### Effective electron mass, band gap and density of crystals of space group Cm that contain phosphorus

The effective electron mass, band gap and density given here for 7 crystals of space group Cm that contain phosphorus are results of PBE+D3(BJ) calculations carried out with CP2K 2026.2.

```
crystal      electron mass (mₑ)  band gap (eV)  density (g/cm³)
Li3PSe3S                  1.075          1.897            3.172
GaB4P5                    0.304          0.436            3.440
Al4Sb2AsP                 0.137          0.450            3.761
Al3In2As4P                0.079          0.971            4.358
Al3In5As4P4               0.067          0.590            4.493
Ga2AsP                    0.063          0.986            4.710
Ga4As3P                   0.041          0.621            4.980
```

For these crystals, the band gap shows no clear dependence on the density. The band gap ranges from 0.436 eV for GaB4P5 to 1.897 eV for Li3PSe3S. It should be kept in mind that PBE+D3(BJ) usually gives band gaps below the measured values.